Below are calculated values for 6 crystals that contain phosphorus. The table gives the maximum atomic spin moments, computed with revPBE in FLEUR MaX-R8.1. Relaxation of the structures was done earlier, with PBE. The mean atomic mass comes from the formula, not from the calculations.

| crystal | mean atomic mass (u) | max. spin moment of an atom (μB) |
|---|---|---|
| MgVPI (P4/mmm) | 58.28 | 2.59 |
| EuZn2AsP (P3m1) | 77.72 | 6.75 |
| MgVPBr (P4/mmm) | 46.53 | 2.57 |
| Mn2CoAuP2 (Pmn2_1) | 71.29 | 3.55 |
| MgVPCl (P4/mmm) | 35.42 | 2.52 |
| MgVAsP (P-6m2) | 45.29 | 0.00 |

The largest maximum atomic spin moment belongs to EuZn2AsP, at 6.75 μB. The smallest belongs to MgVAsP, at 0.00 μB. In general, a larger maximum atomic spin moment goes with a higher mean atomic mass. Compare MgVPCl with MgVAsP. The maximum atomic spin moment is 2.52 μB for MgVPCl and 0.00 μB for MgVAsP. The mean atomic mass is 35.42 u for MgVPCl and 45.29 u for MgVAsP, so it is lower for the crystal with the larger maximum atomic spin moment. The series MgVPCl 2.52 μB, MgVPBr 2.57 μB, MgVPI 2.59 μB replaces one element by the next one down its group. The maximum atomic spin moment increases at every step.